Density, maximum atomic spin moment and mean nearest-neighbour distance of crystals that contain manganese

Using PBEsol as implemented in GPAW 26.7.0, we computed the density, maximum atomic spin moment and mean nearest-neighbour distance of 17 crystals that contain manganese, and the table shows them side by side.

| crystal | density (g/cm³) | max. spin moment of an atom (μB) | mean nearest-neighbour distance (Å) |
|---|---|---|---|
| MgMnTe2 (P-4m2) | 4.37 | 4.146 | 2.722 |
| MnZnCdTe3 (Imm2) | 5.58 | 4.111 | 2.681 |
| MnPt (CsCl type) | 14.18 | 3.725 | 2.669 |
| MnFePd6 (Fm-3m) | 10.96 | 3.682 | 2.717 |
| MnPt3 (Cu3Au type) | 18.25 | 3.595 | 2.741 |
| MnAlCu2 (Heusler) | 6.91 | 3.242 | 2.537 |
| MgMn2Co (F-43m) | 6.16 | 3.169 | 2.567 |
| SrMn2Sb2 (P-3m1) | 5.96 | 2.994 | 2.729 |
| MnCoNi2 (F-43m) | 8.78 | 2.761 | 2.422 |
| Mn3Cd2Re3Ge4 (Cmmm) | 10.18 | 2.681 | 2.553 |
| Mn3Co3Sn2 (P4mm) | 9.15 | 2.493 | 2.583 |
| SrMn2P2 (P-3m1) | 4.94 | 1.785 | 2.389 |
| MnCo2 (I4/mcm) | 8.79 | 1.225 | 2.210 |
| Mn3W2Si (P6_3/mmc) | 12.54 | 1.219 | 2.456 |
| MnTeS (Pca2_1) | 7.04 | 1.130 | 2.382 |
| MnFeW2Si4 (Pmc2_1) | 9.41 | 1.111 | 2.394 |
| TaNbMn4 (F-43m) | 10.69 | 0.390 | 2.518 |

No clear link between maximum atomic spin moment and density emerges from these rows. Of all the crystals listed, MnPt3 has the highest density (18.25 g/cm³) and MgMnTe2 the lowest density (4.37 g/cm³). A mean density of 5.66 g/cm³ for the 3 crystals that contain tellurium stands against 9.78 g/cm³ for all the others.